For 20 crystals of space group P-6m2, the table gives the density and volume per atom as calculated with PBE. The calculations were run in the unnamed plane-wave code. The mean atomic mass in the table is not a result of the calculations. It follows directly from the formula.

| crystal | density (g/cm³) | mean atomic mass (u) | volume per atom (Å³) |
|---|---|---|---|
| MgF3 | 2.260 | 20 | 14.94 |
| Mg8H | 1.734 | 22 | 20.80 |
| BP4 | 2.328 | 27 | 19.22 |
| Si4P | 2.056 | 29 | 23.15 |
| ZnBe4Se | 3.669 | 30 | 13.61 |
| KCdCO3F | 3.743 | 33 | 14.61 |
| GaGeO4 | 4.712 | 34 | 12.12 |
| Nb3B5 | 6.812 | 42 | 10.14 |
| AlGa2 | 5.089 | 55 | 18.10 |
| BeSe2 | 4.470 | 56 | 20.67 |
| MgGe5N | 5.148 | 57 | 18.50 |
| FeCo3 | 8.740 | 58 | 11.05 |
| Ni5Cu | 8.915 | 60 | 11.08 |
| Ti2Ta3N5 | 11.176 | 71 | 10.53 |
| Zr2BeMo3 | 5.977 | 80 | 22.19 |
| Hf5S3 | 10.856 | 124 | 18.90 |
| Te | 6.615 | 128 | 32.03 |
| BaPtPbSe3 | 6.363 | 129 | 33.78 |
| Co2W3 | 15.716 | 134 | 14.14 |
| BaTa2Cu | 11.140 | 141 | 20.97 |

On the whole, the mean atomic mass tends to be higher where the density is higher. This does not hold for Ni5Cu and BaPtPbSe3. Although Ni5Cu has a higher density, 8.915 g/cm³ against 6.363 g/cm³, its mean atomic mass of 60 u is lower than the 129 u of BaPtPbSe3. Although the atoms of BaPtPbSe3 are heavier than those of Ni5Cu, BaPtPbSe3 has the lower density. The reason is the volume per atom, which is 33.78 Å³ for BaPtPbSe3 and 11.08 Å³ for Ni5Cu. The 3 crystals that contain magnesium have a mean density of 3.047 g/cm³, the others one of 6.963 g/cm³. Co2W3 has the highest density in the table, 15.716 g/cm³, and Mg8H the lowest, 1.734 g/cm³. The density is almost the same for Ti2Ta3N5 and BaTa2Cu, 11.176 g/cm³ and 11.140 g/cm³, while the mean atomic mass differs clearly, 71 u against 141 u.